Calculated values of maximum shift of a host atom and outward shift of the neighbours for point defects in crystals that contain aluminium

This brief records the maximum shift of a host atom and outward shift of the neighbours calculated for 8 point defects in crystals that contain aluminium. All values came from PET-MAD-S 1.6 calculations run in UPET.

```
crystal,crystal structure,defect,max. shift of a host atom (Å),mean outward shift of neighbours (Å)
Al2Cd,I4/mmm,"Al-on-Cd antisite, cell of 27 atoms",0.04,-0.029
Al6Cu5Rh,Pmmm,"Rh-on-Cu antisite (next to 8 Al, 5 Cu and 1 Rh), cell of 24 atoms",0.05,0.000
TaAl6W,P4/mmm,"W-on-Ta antisite, cell of 32 atoms",0.02,-0.010
Sc2ZnAl,Heusler,"Sc vacancy, cell of 31 atoms",0.24,-0.226
Hf4AlN3,P6_3/mmc,"N vacancy (site 2 of 2), cell of 47 atoms",0.02,-0.006
AlGa2BSb4,R3m,"Ga vacancy (site 2 of 2), cell of 31 atoms",0.28,-0.273
BaCaAl4,Pmmm,"Al-on-Ca antisite, cell of 24 atoms",0.84,0.224
Al3Cu2,P-3m1,"Cu vacancy, cell of 29 atoms",0.16,-0.058
```

The outward shift of the neighbours and the maximum shift of a host atom showed no evident connection across these crystals.